# Hydrogen interstitials: maximum atomic spin moment and maximum gap near the Fermi level

This table lists 10 hydrogen interstitials with their maximum atomic spin moment and maximum gap near the Fermi level. All values were calculated with LDA in CP2K 2026.2. The geometries come from an earlier relaxation with PBEsol.

```
crystal	crystal structure	defect	max. spin moment of an atom (μB)	max. gap near the Fermi level (eV)
Rb2IBr	P4/mmm	H interstitial, cell of 33 atoms	0.589	1.5
La2SO2	P-3m1	H interstitial, cell of 31 atoms	0.401	2.1
ZrMnO3	R-3	H interstitial, cell of 41 atoms	4.690	0.8
MgH4C4O4	C2	H interstitial, cell of 27 atoms	0.663	3.9
Si2N2O	Cmc2_1	H interstitial, cell of 41 atoms	0.739	2.8
C	P6_3/mmc	H interstitial, cell of 49 atoms	0.439	1.6
Cr2O3	R-3c	H interstitial, cell of 41 atoms	3.142	0.9
SiO2	P4_12_12	H interstitial, cell of 25 atoms	0.762	3.0
SnC	P6_3mc	H interstitial, cell of 33 atoms	0.474	1.1
MgV2O6	C2/m	H interstitial, cell of 28 atoms	0.903	2.4
```

No clear connection between maximum atomic spin moment and maximum gap near the Fermi level can be seen in these data.